We use VASP with PBE to calculate the mean nearest-neighbour distance, net spin moment per atom and formation energy of 9 crystals that contain cerium. The table shows the results.

| crystal | mean nearest-neighbour distance (Å) | net moment per atom (μB) | formation energy (eV/atom) |
|---|---|---|---|
| CeB5C (P4mm) | 1.7846 | 0.035 | -0.321 |
| CeYCu4Si2Ge2 (P4mm) | 2.5375 | 0.040 | -0.542 |
| CeFeNiSi (Cmcm) | 2.4800 | 0.115 | -0.563 |
| CeYZn2Cu2P4 (Pm) | 2.4861 | 0.090 | -0.768 |
| CePtBi (half-Heusler) | 2.9767 | 0.319 | -0.929 |
| CePtSi2 (Cmcm) | 2.5983 | 0.092 | -0.989 |
| CeGd2O3 (I-4m2) | 2.3204 | 2.817 | -2.685 |
| CeVO4 (I4_1/amd) | 1.8489 | 0.167 | -3.010 |
| Ce2LuScO6 (P3m1) | 2.2351 | 0.200 | -3.322 |

As a rule, the table shows a smaller net spin moment per atom for crystals whose formation energy is higher. The trend breaks for CePtBi and CeVO4. Although the formation energy of CePtBi is higher (-0.929 eV/atom, compared with -3.010 eV/atom for CeVO4), the net spin moment per atom of CePtBi is larger (0.319 μB, compared with 0.167 μB). The net spin moment per atom ranges from 0.035 μB for CeB5C up to 2.817 μB for CeGd2O3. If we split the table, the 3 crystals that contain oxygen reach a mean net spin moment per atom of 1.061 μB, and the rest reach 0.115 μB.